**Calculated effective hole mass and minimum direct gap for crystals that contain tungsten**

For 11 crystals that contain tungsten, the table gives the effective hole mass and minimum direct gap. These values come from calculations with PBE+D3(BJ), carried out in VASP. The mean atomic mass in the table is taken from the formula rather than from the calculations.

```
crystal    structure  hole mass (mₑ)  minimum direct gap (eV)  mean atomic mass (u)
WMoSe4          Pmmn            0.89                     1.06                 99.28
W3MoSe8        P-6m2            0.88                     1.29                106.60
WMoS4            R3m            0.65                     1.56                 68.01
WS2              R3m            0.62                     1.93                 82.65
WMoTeSe3        C2/m            1.13                     1.01                107.38
W4TeSe7         P3m1            1.19                     1.19                117.98
W4S3O5            Cm            0.60                     1.30                 75.96
W2Mo2TeS7       P3m1            0.98                     1.12                 75.97
W3MoSe8         Imm2            0.86                     1.18                106.60
Cu2WSe2S2       Fmm2            0.70                     1.36                 76.14
W2TeSe3        P-3m1            1.36                     0.95                122.03
```

There is an inverse tendency here: a larger effective hole mass usually comes with a smaller minimum direct gap. W4TeSe7 does not fit this tendency: its effective hole mass is larger than that of WMoSe4 (1.19 mₑ against 0.89 mₑ), yet its minimum direct gap is larger (1.19 eV against 1.06 eV).

A second exception concerns WMoS4 and W4S3O5. WMoS4 has the larger effective hole mass, 0.65 mₑ against 0.60 mₑ, yet its minimum direct gap is larger than that of W4S3O5, 1.56 eV against 1.30 eV. Of all the crystals listed, WS2 has the largest minimum direct gap (1.93 eV) and W2TeSe3 the smallest (0.95 eV).